This table collects calculated density of states near the Fermi level and net spin moment per atom for 14 crystals that contain iron. The calculations were carried out in FLEUR with PBE.

| crystal | structure | DOS within 0.2 eV of the Fermi level (states/eV per atom) | net moment per atom (μB) |
|---|---|---|---|
| Fe5Co3 | Im-3m | 0.398 | 2.302 |
| FeRh | CsCl type | 0.993 | 2.118 |
| Fe5Pt3 | Cmmm | 0.894 | 1.879 |
| Fe2CoAu | P4/mmm | 0.965 | 1.821 |
| InFe2Co | P4/mmm | 0.833 | 1.564 |
| Fe2CoSi | P4/mmm | 0.841 | 1.243 |
| Fe2Ni3Pt3 | Cmmm | 0.801 | 1.212 |
| FeNiPdPt | Pmmm | 0.843 | 1.183 |
| MnFePt6 | Fm-3m | 0.883 | 1.100 |
| FeO | P4_2/mmc | 0.882 | 1.059 |
| ZnFe3N | Pm-3m | 0.972 | 0.953 |
| MnFe2Ge | Heusler | 1.041 | 0.757 |
| FeGe | P6/mmm | 0.764 | 0.678 |
| Fe2Si | P-3m1 | 0.557 | 0.671 |

Fe5Co3 comes out with the largest net spin moment per atom in the table, 2.302 μB, whilst Fe2Si has the smallest net spin moment per atom, 0.671 μB. In this table there is no clear relationship between the density of states near the Fermi level and the net spin moment per atom. With nearly equal density of states near the Fermi level, 0.965 states/eV per atom for Fe2CoAu and 0.972 states/eV per atom for ZnFe3N, the two crystals still have a clearly different net spin moment per atom, 1.821 μB and 0.953 μB.